Computed substitution energy, change in volume per atom and distance to the site's neighbours of point defects in crystals that contain nickel

The table below covers 12 point defects in crystals that contain nickel. Its columns give the substitution energy, change in volume per atom and distance to the site's neighbours. None of these values was measured. They come from MACE-MPA-0 calculations in MACE.

| crystal | crystal structure | defect | substitution energy (eV) | change in volume (%) | mean distance to neighbours (Å) |
|---|---|---|---|---|---|
| Ni | fcc | Cr-doped, cell of 27 atoms | 0.10 | 0.25 | 2.4790 |
| V3Co2NiSi3 | P3m1 | Pd-doped, cell of 36 atoms | 0.36 | 1.21 | 2.4916 |
| MnFeNi5Pt | Immm | Cu-doped, cell of 32 atoms | 0.69 | -1.16 | 2.5285 |
| HfNi2Si2 | I4/mmm | Co-doped, cell of 25 atoms | 0.06 | -0.12 | 2.2505 |
| Ni3Sn | P6_3/mmc | Al-doped, cell of 24 atoms | -0.85 | -1.94 | 2.5819 |
| Fe3Ni13 | P-6m2 | Au-doped, cell of 48 atoms | 0.66 | 1.46 | 2.5885 |
| Ni4Si3Ge | R3 | Ag-doped, cell of 32 atoms | 2.54 | 2.64 | 2.7008 |
| TiNiSi4 | R-3m | Ge-doped, cell of 24 atoms | 0.27 | 1.14 | 2.5516 |
| Al6NiPt3 | P3m1 | Au-doped, cell of 30 atoms | 1.50 | 0.59 | 2.7706 |
| CoNi3Si8 | P4/mmm | Al-doped, cell of 48 atoms | 2.72 | 1.72 | 2.5159 |
| Co3Ni2Si10 | C2/m | Au-doped, cell of 30 atoms | 2.46 | 3.14 | 2.5464 |
| Al3Ni | Cmmm | Si-doped, cell of 32 atoms | 0.18 | -0.60 | 2.6862 |

Of all crystals here, Al-doped CoNi3Si8 has the highest substitution energy: 2.72 eV. Al-doped Ni3Sn has the lowest substitution energy: -0.85 eV. Crystals with a higher substitution energy tend to have a larger change in volume per atom as well. Cu-doped MnFeNi5Pt and Cr-doped Ni break the pattern. Cu-doped MnFeNi5Pt has the higher substitution energy, at 0.69 eV against 0.10 eV. Its change in volume per atom, -1.16 %, is smaller than the 0.25 % of Cr-doped Ni. The mean substitution energy is 1.85 eV for the 3 crystals that contain cobalt. It is 0.57 eV for all the others. A note on the defects: they carry no charge, and their energies assume atoms are exchanged with the pure elements.